We report the degree of spin polarisation near the Fermi level and density of states near the Fermi level of 12 crystals that contain nickel, calculated at the WC level with SIESTA 5.4.2. Prior to these calculations, the geometries were relaxed using PBEsol.

| crystal | structure | degree of spin polarisation (%) | DOS within 0.2 eV of the Fermi level (states/eV per atom) |
|---|---|---|---|
| Ni3Pd | Pmmm | 79.86 | 1.64 |
| FeNi | CsCl type | 81.13 | 1.54 |
| CoNi2 | CdI2 type | 73.23 | 1.16 |
| CoNi2Cu | Pmm2 | 69.75 | 1.12 |
| CoNi | P4/mmm | 72.41 | 1.09 |
| NiCu | C2/m | 47.05 | 1.05 |
| LuNi5 | P6/mmm | 24.37 | 1.00 |
| Fe5Co4Ni | P4/mmm | 69.26 | 0.92 |
| MnNi | CsCl type | 65.27 | 0.75 |
| Mn2NiS4 | C2/m | 9.53 | 0.72 |
| Cr2NiS4 | C2/m | 42.26 | 0.48 |
| MnGaNi2 | I4/mmm | 8.33 | 0.44 |

The data show a tendency for density of states near the Fermi level to be higher where degree of spin polarisation near the Fermi level is higher. This does not hold for Fe5Co4Ni and NiCu: Fe5Co4Ni has the higher degree of spin polarisation near the Fermi level (69.26 % against 47.05 %), but its density of states near the Fermi level is lower (0.92 states/eV per atom against 1.05 states/eV per atom). With 1.64 states/eV per atom, the density of states near the Fermi level of Ni3Pd is the highest in the set. At the other end, MnGaNi2 has 0.44 states/eV per atom.